Calculated effective electron masses of crystals that contain oxygen

The table lists the effective electron masses of 11 crystals that contain oxygen, calculated with optB86b-vdW in VASP. These calculations were performed on structures that had already been relaxed at the PBEsol level. Unlike the other columns, the mean atomic mass is determined by the composition alone and does not come from the calculations.

```
crystal,structure,electron mass (mₑ),mean atomic mass (u)
Na6Mn2AsPC2O14,Pm,0.57,23.1
Mg2GeO4,P-3m1,0.38,26.5
LiNbO2,P6_3/mmc,1.67,33.0
Ca2ZrGeO6,Amm2,0.44,34.0
Ge2N2O,Cc,0.31,37.9
AlInO3,Cm,0.28,38.0
ScInO3,R32,0.36,41.6
Na2TaNbO6,R3m,0.57,41.6
LaScAlBiO6,Pm,1.01,51.6
LaYScBiO6,Pm,1.02,57.8
Pb3O4,P4_2/mbc,0.37,97.9
```

Among the listed crystals, the effective electron mass of LiNbO2 is largest and that of AlInO3 is smallest, with 1.67 mₑ and 0.28 mₑ respectively. No clear relation between the effective electron mass and the mean atomic mass is seen in this table.